Computed Debye temperature and formation energy across crystals that contain aluminium

In this experiment the Debye temperature and formation energy of 14 crystals that contain aluminium were computed with PET-OMAD-S+D3(BJ), and UPET was used for all runs. The table collects the results.

```
crystal      structure  elastic Debye temperature (K)  formation energy (eV/atom)
Y2ScAlN4            Cm                            684                       −1.75
ScAl2GaN4         R-3m                            917                       −1.34
YAl4N5            I4/m                            897                       −1.40
AlIn4As5           R3m                            247                       −0.16
YScAl2N4          R-3m                            814                       −1.65
ScAlIn2N4           Cm                            443                       −0.83
Al2Ga4P5N           C2                            450                       −0.45
Al6SbAsP4           Cm                            420                       −0.39
Sc2Al3InN6        Amm2                            842                       −1.32
Al5AsP4            I-4                            471                       −0.48
LiAlSi2N4          I-4                            943                       −1.40
AlBAsN             R3m                            655                       −0.64
AlGeP             P3m1                            419                       −0.29
Al2Ga3As2P3        R3m                            382                       −0.37
```

Of all crystals in the table, AlIn4As5 has the highest formation energy, at −0.16 eV/atom, and Y2ScAlN4 the lowest, at −1.75 eV/atom. The Debye temperature and the formation energy move mostly in opposite directions: a higher Debye temperature usually goes with a lower formation energy. The Debye temperature of ScAl2GaN4 is higher than that of Y2ScAlN4, 917 K compared with 684 K, and still its formation energy is higher: −1.34 eV/atom for ScAl2GaN4, −1.75 eV/atom for Y2ScAlN4. Another case of this kind involves Al5AsP4 and ScAlIn2N4. Although Al5AsP4 has the higher Debye temperature of the two, 471 K compared with 443 K, its formation energy of −0.48 eV/atom is higher than the value of −0.83 eV/atom found for ScAlIn2N4. The 3 crystals that contain yttrium have a mean formation energy of −1.60 eV/atom, the others one of −0.70 eV/atom.